The substitution energy and change in volume per atom shown here were calculated for 9 arsenic-doped crystals with SevenNet at the SevenNet-l3i5 level.

| crystal | crystal structure | defect | substitution energy (eV) | change in volume (%) |
|---|---|---|---|---|
| ZrSiO4 | I4_1/a | As-doped, cell of 24 atoms | 8.50 | 7.50 |
| Ba3Ti2TaO9 | P-3m1 | As-doped, cell of 30 atoms | 6.54 | 6.73 |
| In2Si2O7 | Fd-3m | As-doped, cell of 44 atoms | 7.07 | 4.73 |
| CsMn2P2 | I4/mmm | As-doped, cell of 25 atoms | 0.39 | 0.65 |
| SiGe6 | R-3m | As-doped, cell of 42 atoms | 0.22 | 0.25 |
| Pb3SeS2 | I4/mmm | As-doped, cell of 30 atoms | 1.00 | 0.22 |
| Ti2Si3Ge | C222_1 | As-doped, cell of 24 atoms | -0.11 | 0.17 |
| Si3Ge | P3m1 | As-doped, cell of 36 atoms | 0.21 | 0.15 |
| ZnCd5Te5Se | P3m1 | As-doped, cell of 36 atoms | 0.97 | -1.03 |

At 8.50 eV, the substitution energy of As-doped ZrSiO4 is the highest in the table. At -0.11 eV, that of As-doped Ti2Si3Ge is the lowest. Substitution energy and change in volume per atom mostly change together, with higher substitution energies going along with larger changes in volume per atom. As-doped Pb3SeS2 and As-doped CsMn2P2 go against this. As-doped Pb3SeS2 has the higher substitution energy (1.00 eV against 0.39 eV), yet its change in volume per atom, 0.22 %, is smaller than that of As-doped CsMn2P2, 0.65 %. The defects are neutral, and their energies are for atoms exchanged with the pure elements.